For this table we calculated the elastic constant C13, elastic constant C44 and Debye temperature of 11 crystals of space group P3m1, using PBEsol as implemented in VASP.

```
crystal	C13 (GPa)	C44 (GPa)	elastic Debye temperature (K)
HfTi2CN2	169	209.4	721
MgSiN2	72	58.0	776
MgSnN2	71	48.2	464
MgGeN2	68	55.0	590
ScAlP2	61	8.2	294
ScGaAsP	57	7.2	211
MgZn2S3	44	21.0	342
Mg6TeSe3S2	34	12.1	249
Hg6Te3Se2S	32	12.1	141
Zn2CdTe3	30	17.1	197
Ag2PbAsI	29	12.7	148
```

There is a general trend in the table for the Debye temperature to be higher where the elastic constant C13 is higher. The trend does not hold for HfTi2CN2 and MgSiN2. HfTi2CN2 has a higher elastic constant C13 than MgSiN2 (169 GPa and 72 GPa). Its Debye temperature of 721 K is still lower than the 776 K of MgSiN2. The Debye temperature decreases step by step through MgSiN2 776 K, MgGeN2 590 K, MgSnN2 464 K, a series in which only one element changes, down a single group.